Calculated distance to the site's neighbours and change in volume per atom of 17 point defects in crystals that contain antimony. Method PET-OMat-S, program UPET 0.3.1.

```
crystal      crystal structure                                           defect  mean distance to neighbours (Å)  change in volume (%)
In2SbP                     R3m                                          14.3% C                            2.273                −3.447
In3SbAsP                  Imm2                       Si-doped, cell of 30 atoms                            2.603                −1.843
GaInSb2                   P3m1                       Si-doped, cell of 36 atoms                            2.536                −1.787
Al2Ga2SbAs3               Pmm2                       Ge-doped, cell of 32 atoms                            2.460                −1.349
Ag3Sb                     Pmmn  12.5% Si, +2% biaxial strain in the (010) plane                            2.939                −1.125
In6Sb2As3P                P3m1                                         16.7% Hg                            2.938                −0.671
BiSb                    P2_1/m                                         6.25% Pb                            3.292                −0.489
Zn2Sn2Sb3As                 C2                       Se-doped, cell of 32 atoms                            2.748                −0.464
GaSb               zinc blende                       Zn-doped, cell of 32 atoms                            2.651                −0.438
Ta2NbSbO10                  Cm                                            10% N                            2.016                −0.331
AlIn2Sb3                  P3m1                       Cd-doped, cell of 36 atoms                            2.817                −0.318
K3Au3Sb2                  R-3m                       Zn-doped, cell of 32 atoms                            2.625                −0.164
In7SbAs6                   R3m                                         4.76% Hg                            2.688                −0.116
Mo3Sb7                   Im-3m                                          8.33% W                            2.859                 0.033
B2SbAs                   P-4m2                       Se-doped, cell of 32 atoms                            2.197                 0.465
TiCoSb                     R3m    25% Fe, −2% biaxial strain in the (111) plane                            2.521                 0.643
B3SbAs2                   P3m1                       Te-doped, cell of 24 atoms                            2.286                 2.447
```

In this table, distance to the site's neighbours does not follow change in volume per atom in any clear way.